This brief records the maximum zone-centre phonon frequency without LO shift, density and minimum optical phonon frequency calculated for 13 crystals that contain selenium. All values came from rev-vdW-DF2 calculations run in CP2K.

| crystal | structure | max. phonon at Γ, no LO shift (cm⁻¹) | density (g/cm³) | min. optical phonon at Γ (cm⁻¹) |
|---|---|---|---|---|
| TiSeS | P3m1 | 353.2 | 4.3 | 126 |
| SiSnSe2S2 | P2/m | 413.3 | 4.4 | 92 |
| LiGaSeS | I2_12_12_1 | 376.1 | 3.6 | 78 |
| Al2TeSe | R3m | 438.1 | 3.8 | 56 |
| GeSnSe2 | R3m | 170.4 | 5.6 | 52 |
| ScSbTeSe2 | R3m | 247.1 | 5.5 | 50 |
| BiSbSe3 | R3m | 187.5 | 6.6 | 47 |
| Ba3Te2Se | P-6m2 | 141.5 | 5.0 | 43 |
| Cd2SeS | P-4m2 | 241.5 | 5.0 | 43 |
| WTeSe | P-6m2 | 285.2 | 9.1 | 12 |
| SiH2Se | P4/mmm | 1359.3 | 3.3 | -44 |
| SnSe | Cmcm | 156.0 | 5.8 | -50 |
| Zn2TeSe | P-4m2 | 196.1 | 5.3 | -129 |

The highest density in the table belonged to WTeSe (9.1 g/cm³), the lowest to SiH2Se (3.3 g/cm³). In general, the maximum zone-centre phonon frequency without LO shift was lower where the density was higher. WTeSe and Ba3Te2Se went against this tendency. WTeSe had the higher density (9.1 g/cm³ against 5.0 g/cm³), yet its maximum zone-centre phonon frequency without LO shift (285.2 cm⁻¹) was higher than that of Ba3Te2Se (141.5 cm⁻¹). In the phonon table, imaginary frequencies were recorded as negative numbers. Where one appeared, the structure was not stable in this form.